**Crystals that contain molybdenum: volume per atom and minimum direct gap**

The table below lists the volume per atom and minimum direct gap of 9 crystals that contain molybdenum, calculated with GFN1-xTB in tblite.

| crystal | structure | volume per atom (Å³) | minimum direct gap (eV) |
|---|---|---|---|
| W2Mo2Se3S5 | P3m1 | 18.05 | 0.7 |
| WMoS4 | Pm | 17.18 | 1.8 |
| WMo3Se8 | Pmm2 | 19.74 | 1.2 |
| WMoS4 | Cm | 17.17 | 1.8 |
| WMo3Se7S | P3m1 | 19.44 | 0.7 |
| ZrMoS5 | Pm | 25.18 | 0.5 |
| W3MoS8 | R3m | 17.03 | 2.0 |
| W2MoSe2S4 | Cm | 17.70 | 1.8 |
| Mo4Se5S3 | Cm | 19.20 | 1.3 |

The volume per atom ranges from 17.03 Å³ for W3MoS8 to 25.18 Å³ for ZrMoS5. There is a general tendency for the volume per atom to fall as the minimum direct gap rises, though not in every case. This does not hold for WMo3Se8 and W2Mo2Se3S5. Although WMo3Se8 has a larger minimum direct gap, 1.2 eV against 0.7 eV, its volume per atom of 19.74 Å³ is larger than the 18.05 Å³ of W2Mo2Se3S5.

Keep in mind that these calculations say nothing about whether each crystal can actually be made. Some of them are known only on paper.